For 14 crystals that contain magnesium, maximum zone-centre phonon frequency without LO shift, density and mean nearest-neighbour distance were calculated with SevenNet-0 using SevenNet 0.13.0. The results are given below.

| crystal | max. phonon at Γ, no LO shift (cm⁻¹) | density (g/cm³) | mean nearest-neighbour distance (Å) |
|---|---|---|---|
| MgTiB2O6 (R-3) | 1155.6 | 3.356 | 1.5225 |
| Mg2HfTiO6 (I4mm) | 838.5 | 4.514 | 1.9364 |
| CaMgTi2O6 (Imm2) | 770.2 | 3.882 | 1.9881 |
| MgO2 (Pa-3) | 741.3 | 3.176 | 1.7041 |
| Mg2HfSnO6 (R3) | 682.1 | 6.305 | 2.0524 |
| Mg2Zn3Cd3O8 (P3m1) | 557.7 | 5.261 | 2.0323 |
| Mg5Cd2O7 (C2/m) | 548.0 | 4.987 | 2.1083 |
| Mg2ZnCdO4 (R-3m) | 546.4 | 5.592 | 2.1763 |
| Mg3CuO4 (Pm-3m) | 461.5 | 4.352 | 2.1224 |
| MgZn2SnO4 (C2/m) | 459.4 | 5.769 | 2.1374 |
| MgZn5S6 (R3) | 321.0 | 3.629 | 2.3688 |
| LiMgBi (half-Heusler) | 313.3 | 5.528 | 2.8617 |
| MgZnSe2 (Cm) | 276.5 | 4.059 | 2.5162 |
| MgPdTe4 (P2_1/c) | 188.7 | 6.558 | 2.7919 |

Maximum zone-centre phonon frequency without LO shift and mean nearest-neighbour distance tend to move in opposite directions in this table. Mg2HfTiO6 and MgO2 deviate from this tendency. Mg2HfTiO6 has the higher maximum zone-centre phonon frequency without LO shift of the two (838.5 cm⁻¹ against 741.3 cm⁻¹), yet its mean nearest-neighbour distance is larger than that of MgO2 (1.9364 Å against 1.7041 Å). Maximum zone-centre phonon frequency without LO shift ranges from 188.7 cm⁻¹ for MgPdTe4 to 1155.6 cm⁻¹ for MgTiB2O6. Splitting the table into the 3 crystals that contain titanium and the remainder gives mean maximum zone-centre phonon frequencies without LO shift of 921.4 cm⁻¹ and 463.3 cm⁻¹, respectively.